## Calculated values of maximum zone-centre phonon frequency without LO shift and mean nearest-neighbour distance across crystals of space group P4/mmm

The table below lists the maximum zone-centre phonon frequency without LO shift and mean nearest-neighbour distance of 16 crystals of space group P4/mmm, calculated with r2SCAN in the unnamed code.

```
crystal      max. phonon at Γ, no LO shift (cm⁻¹)  mean nearest-neighbour distance (Å)
NaCa2Nb3O10                                   938                               2.0560
CsCa2Nb3O10                                   937                               2.0660
CaZr2SnO6                                     793                               2.2253
Ba2TiPbO6                                     689                               2.1839
InAlN2                                        655                               2.2052
InP2BrO4                                      606                               2.1391
LaBi2ClO4                                     517                               2.4256
KNaTa2S6                                      441                               2.6082
CoNiSi4                                       438                               2.3012
Al6WMo                                        392                               2.6821
NaLiSc2Te4                                    257                               2.9144
NaSc2AgTe4                                    237                               2.9563
CaPd5Se                                       229                               2.6382
In2Ni                                         212                               2.6693
RuMo                                          212                               2.7311
LaPd2As2                                      200                               2.7063
```

Sorting the table by maximum zone-centre phonon frequency without LO shift shows the mean nearest-neighbour distance generally decreasing, with some exceptions. For NaLiSc2Te4 and In2Ni the pattern is reversed: NaLiSc2Te4 has the higher maximum zone-centre phonon frequency without LO shift (257 cm⁻¹ vs 212 cm⁻¹) but the larger mean nearest-neighbour distance (2.9144 Å vs 2.6693 Å).